Minimum optical phonon frequency, refractive index, lattice parameter a and minimum direct gap of crystals of space group R-3m that contain chlorine

Below are the minimum optical phonon frequency, refractive index, lattice parameter a and minimum direct gap of 8 crystals of space group R-3m that contain chlorine. The values are results of PBE calculations carried out with VASP.

| crystal | min. optical phonon at Γ (cm⁻¹) | long-wavelength refractive index | a (Å) | minimum direct gap (eV) |
|---|---|---|---|---|
| Na2HCl | 122.03 | 1.662 | 3.7753 | 4.07 |
| NaLiCl2 | 105.91 | 1.641 | 3.8220 | 5.45 |
| KNaCl2 | 104.37 | 1.547 | 4.2490 | 4.96 |
| Sr2NCl | 101.89 | 2.163 | 3.9129 | 1.94 |
| Li2BrCl | 80.24 | 1.788 | 3.7725 | 5.02 |
| NaAgCl2 | 69.08 | 1.832 | 4.0366 | 2.57 |
| Li4BrCl3 | 57.89 | 1.756 | 3.7071 | 5.07 |
| LiAuCl2 | −90.88 | 2.142 | 3.8400 | 1.41 |

The highest refractive index in the table is that of Sr2NCl, 2.163, and the lowest is that of KNaCl2, 1.547. For most crystals in the table, a higher refractive index corresponds to a smaller minimum direct gap. This does not hold for Li2BrCl and Na2HCl: Li2BrCl has the higher refractive index of the two, 1.788 compared with 1.662, while its minimum direct gap of 5.02 eV is larger than the 4.07 eV of Na2HCl. For the 4 crystals that contain sodium, the mean refractive index is 1.671. The rest have a mean of 1.962. A negative number in the column of phonon frequencies stands for an imaginary frequency. Such a frequency means that this form of the structure is not stable.